For 8 crystals of space group I-42m, the table gives the maximum zone-centre phonon frequency without LO shift and density, as calculated with r2SCAN in GPAW 26.7.0.

```json
[
  {"crystal": "Na2CdSiS4", "max. phonon at Γ, no LO shift (cm⁻¹)": 525, "density (g/cm³)": 2.7},
  {"crystal": "Si7Ge", "max. phonon at Γ, no LO shift (cm⁻¹)": 512, "density (g/cm³)": 2.7},
  {"crystal": "Si7Sn", "max. phonon at Γ, no LO shift (cm⁻¹)": 508, "density (g/cm³)": 3.0},
  {"crystal": "Al4SbAs2P", "max. phonon at Γ, no LO shift (cm⁻¹)": 409, "density (g/cm³)": 3.6},
  {"crystal": "KAg2PS4", "max. phonon at Γ, no LO shift (cm⁻¹)": 523, "density (g/cm³)": 3.8},
  {"crystal": "In4SbAs2P", "max. phonon at Γ, no LO shift (cm⁻¹)": 309, "density (g/cm³)": 5.4},
  {"crystal": "AlCd2CuTe4", "max. phonon at Γ, no LO shift (cm⁻¹)": 297, "density (g/cm³)": 5.5},
  {"crystal": "AlCd2AuTe4", "max. phonon at Γ, no LO shift (cm⁻¹)": 296, "density (g/cm³)": 6.1}
]
```

The 3 crystals that contain silicon have a mean density of 2.8 g/cm³, the others one of 4.9 g/cm³. Maximum zone-centre phonon frequency without LO shift and density mostly run opposite: a higher maximum zone-centre phonon frequency without LO shift usually means a lower density. KAg2PS4 and Si7Sn go against this. KAg2PS4 has the higher maximum zone-centre phonon frequency without LO shift (523 cm⁻¹ against 508 cm⁻¹), yet its density is higher: 3.8 g/cm³ against 3.0 g/cm³.